## Point defects in crystals that contain rubidium: calculated maximum atomic spin moment and gap between filled and empty levels

This table collects calculated maximum atomic spin moment and gap between filled and empty levels for 9 point defects in crystals that contain rubidium, obtained with r2SCAN in GPAW.

| crystal | crystal structure | defect | max. spin moment of an atom (μB) | gap between filled and empty levels (eV) |
|---|---|---|---|---|
| Rb2NaFeF6 | Fm-3m | K-doped, cell of 40 atoms | 4.231 | 2.82 |
| Rb2ZnNiCl6 | P-3m1 | Cl vacancy, cell of 29 atoms | 1.576 | 0.02 |
| RbNiCl3 | P6_3/mmc | Rb vacancy, cell of 29 atoms | 1.508 | 0.00 |
| RbBr | rock salt | 12.5% S | 0.461 | 0.00 |
| Rb2PtCl4 | P4/mmm | Bi-doped, cell of 28 atoms | 0.298 | 1.31 |
| Rb2PbCl6 | Fm-3m | H interstitial, cell of 37 atoms | 0.220 | 0.49 |
| Rb2TiCu2S4 | P4_2/mcm | 6.25% P | 0.176 | 0.38 |
| CsRbICl | P4mm | Rb vacancy, cell of 31 atoms | 0.093 | 0.00 |
| Rb3CuO2 | P2_1/c | H interstitial, cell of 25 atoms | 0.052 | 0.17 |

Sorting by the maximum atomic spin moment gives no clear order in the gap between filled and empty levels.